Computed formation energy and volume per atom for a set of crystals of four elements

Calculations with PBE, carried out in VASP, gave the formation energy and volume per atom of 8 crystals of four elements shown in the table. The mean atomic mass column was determined from the composition alone and did not depend on the calculations.

| crystal | formation energy (eV/atom) | volume per atom (Å³) | mean atomic mass (u) |
|---|---|---|---|
| AlGa5SbAs5 (Pm) | −0.309 | 24.82 | 73 |
| TiNbCrN3 (P3m1) | −1.056 | 9.74 | 39 |
| TaW2MoC4 (Pmm2) | −0.207 | 10.77 | 87 |
| Dy4ErMn6In18 (I-4) | −0.045 | 24.17 | 111 |
| Pr2Co7BP2 (P6/mmm) | −0.459 | 13.35 | 64 |
| Nb8VRu4Sn (I4/mcm) | −0.133 | 17.18 | 94 |
| YFe2GeB (Cmcm) | −0.370 | 14.35 | 57 |
| La2Ga4FeNi (Amm2) | −0.529 | 20.33 | 84 |

The formation energy was highest for Dy4ErMn6In18 (−0.045 eV/atom) and lowest for TiNbCrN3 (−1.056 eV/atom). On the whole, the mean atomic mass and the formation energy rose together: crystals whose mean atomic mass was higher mostly also had a higher formation energy. An exception was La2Ga4FeNi, whose mean atomic mass of 84 u exceeded the 57 u of YFe2GeB, while its formation energy of −0.529 eV/atom was lower than the −0.370 eV/atom of YFe2GeB.